Formation energy, effective electron mass and effective hole mass for crystals of space group P3m1

This table holds formation energy, effective electron mass and effective hole mass of 18 crystals of space group P3m1, all worked out by calculation in VASP 6.6.1 with r2SCAN.

\begin{tabular}{lrrr}
\hline
crystal & formation energy (eV/atom) & electron mass (mₑ) & hole mass (mₑ) \\
\hline
Sc2AlInN4 & -1.3304 & 0.3 & 0.63 \\
Zn3Cd3Te5S & -0.5724 & 0.1 & 0.29 \\
ZnBeTe2 & -0.4822 & 0.4 & 0.33 \\
Cd2TeSe & -0.6387 & 0.1 & 0.23 \\
Pb2SbBr & -0.4475 & 0.4 & 0.81 \\
ZrHfSnO6 & -3.0651 & 0.8 & 0.96 \\
Zn2BeSeS2 & -0.9435 & 0.2 & 0.40 \\
Zn4TeSe2S & -0.7655 & 0.1 & 0.31 \\
Al2BN3 & -1.2750 & 0.6 & 0.79 \\
Al3Ga3Sb5As & -0.2641 & 0.1 & 0.15 \\
In3BN4 & 0.0727 & 0.1 & 0.18 \\
BaHfS3 & -1.8002 & 0.9 & 0.87 \\
Y3Sc2BN6 & -1.3551 & 0.3 & 0.40 \\
BaTiO3 & -2.8807 & 1.6 & 3.44 \\
Si3SnO8 & -2.5536 & 0.8 & 2.17 \\
Y3Sc2GaN6 & -1.7088 & 0.3 & 0.55 \\
Mg3Zn2CdTe6 & -0.7905 & 0.1 & 0.40 \\
TiZnN2 & -1.0593 & 1.7 & 0.43 \\
\hline
\end{tabular}

In3BN4 has the highest formation energy in the table, at 0.0727 eV/atom, and ZrHfSnO6 the lowest, at -3.0651 eV/atom. Crystals with a larger effective hole mass mostly have a lower formation energy. One exception: Pb2SbBr has a larger effective hole mass than Zn2BeSeS2, 0.81 mₑ against 0.40 mₑ, but a higher formation energy, -0.4475 eV/atom against -0.9435 eV/atom. Taking the 3 crystals that contain oxygen, the formation energy averages -2.8331 eV/atom, against -0.8907 eV/atom for the remainder. These calculations say nothing about whether each crystal can be made. Some have only ever existed on paper.